For 9 point defects in crystals that contain zirconium we calculated the gap between filled and empty levels and defect formation energy with PBEsol, using Quantum ESPRESSO. The results are collected in the table below.

```json
[
  {"crystal": "ZrSiS", "crystal structure": "Cmme", "defect": "Si-on-S antisite, +1.6% biaxial strain in the (110) plane, cell of 24 atoms", "gap between filled and empty levels (eV)": 0.00, "defect formation energy (eV)": 2.897},
  {"crystal": "ZrO2", "crystal structure": "Pca2_1", "defect": "Zr vacancy, cell of 23 atoms", "gap between filled and empty levels (eV)": 0.00, "defect formation energy (eV)": 5.658},
  {"crystal": "ZrHf2TiO8", "crystal structure": "I-42m", "defect": "O interstitial, cell of 25 atoms", "gap between filled and empty levels (eV)": 3.08, "defect formation energy (eV)": 1.694},
  {"crystal": "Zr2SiGeO8", "crystal structure": "I-4", "defect": "Ge-on-Zr antisite (site 2 of 2), cell of 24 atoms", "gap between filled and empty levels (eV)": 1.74, "defect formation energy (eV)": 8.258},
  {"crystal": "Zr3Ni3Sb4", "crystal structure": "I-43d", "defect": "Ni vacancy, cell of 39 atoms", "gap between filled and empty levels (eV)": 0.18, "defect formation energy (eV)": 1.240},
  {"crystal": "ZrGeO4", "crystal structure": "Cmmm", "defect": "Zr-on-Ge antisite, cell of 24 atoms", "gap between filled and empty levels (eV)": 2.09, "defect formation energy (eV)": -5.186},
  {"crystal": "ZrTiO4", "crystal structure": "Pmc2_1", "defect": "Ti interstitial, cell of 25 atoms", "gap between filled and empty levels (eV)": 0.02, "defect formation energy (eV)": 0.283},
  {"crystal": "ZrHfO4", "crystal structure": "Cmmm", "defect": "Hf vacancy, cell of 23 atoms", "gap between filled and empty levels (eV)": 3.59, "defect formation energy (eV)": 15.465},
  {"crystal": "Sr2ZrHfO6", "crystal structure": "Pmna", "defect": "Zr vacancy, cell of 39 atoms", "gap between filled and empty levels (eV)": 0.00, "defect formation energy (eV)": 17.145}
]
```

Separating the table into the 3 crystals that contain hafnium and the others gives mean gaps between filled and empty levels of 2.22 eV and 0.67 eV respectively. We find no evident correlation between the defect formation energy and the gap between filled and empty levels across these crystals.

The defects are neutral, and their energies are for atoms exchanged with the pure elements.